### Calculated electron affinity, band gap and ionisation energy for films with (100) faces that contain germanium

For 7 films with (100) faces that contain germanium we calculated electron affinity, band gap and ionisation energy with r2SCAN, using VASP, and collected the results in the table.

| crystal | crystal structure | film | electron affinity (eV) | band gap (eV) | ionisation energy (eV) |
|---|---|---|---|---|---|
| TiGeO4(100) | P-42_1m | 6.8 Å | 5.5 | 2.816 | 8.364 |
| Ge(100) | P4_32_12 | 5.9 Å, H-capped | 3.7 | 1.644 | 5.352 |
| SiGe4(100) | C2/m | 11.5 Å, H-capped | 3.4 | 1.257 | 4.696 |
| SiGe(100) | Ama2 | 5.9 Å, H-capped | 3.1 | 1.695 | 4.843 |
| ThGeO4(100) | I4_1/amd | 10.9 Å | 3.0 | 4.344 | 7.304 |
| SiGe2(100) | Imma | 4.0 Å, H-capped | 2.7 | 2.379 | 5.092 |
| Si3Ge(100) | Pmn2_1 | 3.9 Å, H-capped | 2.5 | 3.228 | 5.761 |

Crystals with a higher ionisation energy mostly have a larger band gap as well. The tendency does not hold for TiGeO4(100) and ThGeO4(100). The ionisation energy of TiGeO4(100) is higher, at 8.364 eV against 7.304 eV, but its band gap is smaller: 2.816 eV against 4.344 eV. Of all entries, ThGeO4(100) has the largest band gap (4.344 eV) and SiGe4(100) the smallest band gap (1.257 eV).